For this exercise I calculated the band gap and lattice parameter b of 13 crystals of space group Cm that contain arsenic with PBE+D3, running SIESTA 5.4.2, and collected the results in the table below. I did not calculate the mean atomic mass. It comes directly from the chemical formula.

| crystal | band gap (eV) | b (Å) | mean atomic mass (u) |
|---|---|---|---|
| GaIn2As3 | 0.00 | 4.2415 | 87.4 |
| Ga5InSb3As3 | 0.00 | 4.2702 | 87.8 |
| In4SbAsP2 | 0.00 | 4.3647 | 89.7 |
| Al2GaSb2As5 | 0.00 | 4.0537 | 74.2 |
| In5SbAs4 | 0.00 | 4.4291 | 99.6 |
| Ga4SbAsP2 | 0.00 | 4.0641 | 67.2 |
| Ga5SbAs4 | 0.00 | 4.1322 | 77.0 |
| AlGaInAs3 | 0.28 | 4.1419 | 72.7 |
| Al2GaInSbAs5 | 0.35 | 4.1535 | 73.5 |
| AlGa5As6 | 0.45 | 4.0553 | 68.8 |
| Al2GaIn2As5 | 0.52 | 4.1716 | 72.8 |
| Al4SbAsP2 | 0.81 | 4.0548 | 45.8 |
| Al5SbAs4 | 1.19 | 4.1157 | 55.6 |

Of all entries, In5SbAs4 has the largest lattice parameter b, at 4.4291 Å, and Al2GaSb2As5 the smallest, at 4.0537 Å. As a rule, where the mean atomic mass is higher, the lattice parameter b is larger too. Compare Al2GaSb2As5 with Al5SbAs4: with mean atomic mass values of 74.2 u and 55.6 u, the mean atomic mass of Al2GaSb2As5 is higher. Its lattice parameter b, however, is smaller, at 4.0537 Å against 4.1157 Å.